Computed lattice parameter c and Fermi velocity for crystals of space group Cmcm

Using LDA as implemented in SIESTA, we computed the lattice parameter c and Fermi velocity of 13 crystals of space group Cmcm. The table below summarizes these values.

| crystal | c (Å) | mean Fermi velocity (×10⁵ m/s) |
|---|---|---|
| VGa | 4.0881 | 2.792 |
| ZrNi | 3.9707 | 3.172 |
| ZrAl | 4.2324 | 3.656 |
| CaSi | 3.8291 | 3.727 |
| BaSn | 4.5741 | 3.993 |
| HfB | 3.1796 | 4.057 |
| CaGe | 3.9386 | 4.285 |
| CaSn | 4.2844 | 4.510 |
| NiB | 2.9460 | 4.585 |
| MoB | 3.0588 | 5.996 |
| NbB | 3.1402 | 6.017 |
| TaB | 3.1272 | 6.702 |
| WB | 3.0692 | 6.818 |

The Fermi velocity ranges from 2.792 ×10⁵ m/s for VGa up to 6.818 ×10⁵ m/s for WB. The Fermi velocity and the lattice parameter c largely run against each other, so a higher Fermi velocity mostly comes with a smaller lattice parameter c. Compare CaSn with CaSi. The Fermi velocity is higher for CaSn (4.510 ×10⁵ m/s against 3.727 ×10⁵ m/s), but the lattice parameter c of CaSn is larger (4.2844 Å against 3.8291 Å). Going down the group in the series CaSi 3.727 ×10⁵ m/s, CaGe 4.285 ×10⁵ m/s, CaSn 4.510 ×10⁵ m/s, each replacement raises the Fermi velocity. The mean Fermi velocity is 5.696 ×10⁵ m/s among the 6 crystals that contain boron and 3.734 ×10⁵ m/s among the rest.